**Mean nearest-neighbour distance, density and formation energy, crystals of space group Cmcm that contain rhenium**

Calculated mean nearest-neighbour distance, density and formation energy for 6 crystals of space group Cmcm that contain rhenium. Method SevenNet-l3i5, program SevenNet 0.13.0.

```json
[
  {"crystal": "Ru2Re", "mean nearest-neighbour distance (Å)": 2.68, "density (g/cm³)": 15.0, "formation energy (eV/atom)": -0.12},
  {"crystal": "LaRe2SiC", "mean nearest-neighbour distance (Å)": 2.25, "density (g/cm³)": 11.0, "formation energy (eV/atom)": -0.46},
  {"crystal": "Re3B", "mean nearest-neighbour distance (Å)": 2.24, "density (g/cm³)": 18.7, "formation energy (eV/atom)": -0.21},
  {"crystal": "YRe2SiC", "mean nearest-neighbour distance (Å)": 2.21, "density (g/cm³)": 10.6, "formation energy (eV/atom)": -0.49},
  {"crystal": "LuRe2SiC", "mean nearest-neighbour distance (Å)": 2.20, "density (g/cm³)": 12.6, "formation energy (eV/atom)": -0.45},
  {"crystal": "Re3C", "mean nearest-neighbour distance (Å)": 2.17, "density (g/cm³)": 18.7, "formation energy (eV/atom)": 0.10}
]
```

Of all entries, Re3C has the highest formation energy and YRe2SiC the lowest (0.10 eV/atom and −0.49 eV/atom). Crystals with a higher density mostly have a higher formation energy as well. Re3B vs Ru2Re: the density of Re3B is higher (18.7 g/cm³ vs 15.0 g/cm³), its formation energy lower (−0.21 eV/atom vs −0.12 eV/atom). Contrary to the trend. The 3 crystals that contain silicon average −0.47 eV/atom in formation energy. The others average −0.08 eV/atom.